12 point defects in crystals that contain carbon are listed below with their density of states near the Fermi level and change in volume per atom. All values were calculated with HISS in the unnamed plane-wave code.

| crystal | crystal structure | defect | DOS within 0.4 eV of the Fermi level (states/eV per atom) | change in volume (%) |
|---|---|---|---|---|
| Si6GeC | R3m | Ga-doped, cell of 32 atoms | 0.099 | -0.139 |
| HfC | rock salt | Na-doped, cell of 32 atoms | 0.189 | 0.779 |
| Ta4AlC3 | P6_3/mmc | 12.5% Ti | 0.203 | -1.409 |
| YC2 | I4/mmm | B-doped, cell of 24 atoms | 0.213 | 1.219 |
| TaC | rock salt | Sc-doped, cell of 54 atoms | 0.218 | 0.242 |
| Nb2Si3C5 | P3m1 | 8.33% Sb | 0.228 | 1.861 |
| Ti2AlC | P6_3/mmc | V-doped, cell of 32 atoms | 0.259 | -1.107 |
| Nb2GaC | P6_3/mmc | Hf-doped, cell of 32 atoms | 0.303 | 0.693 |
| ZrHf2C2 | R-3m | Nb-doped, cell of 35 atoms | 0.379 | -1.110 |
| Mo2C | P-31m | Si-doped, cell of 27 atoms | 0.412 | 3.445 |
| Sc2C | CdI2 type | Ti-doped, cell of 27 atoms | 0.547 | -1.818 |
| Ti10Ga6C | P-31m | Ge-doped, cell of 51 atoms | 0.555 | -0.169 |

Across these crystals, the density of states near the Fermi level does not follow the change in volume per atom in any clear way. Ge-doped Ti10Ga6C has the highest density of states near the Fermi level in the table (0.555 states/eV per atom), and Ga-doped Si6GeC has the lowest density of states near the Fermi level (0.099 states/eV per atom).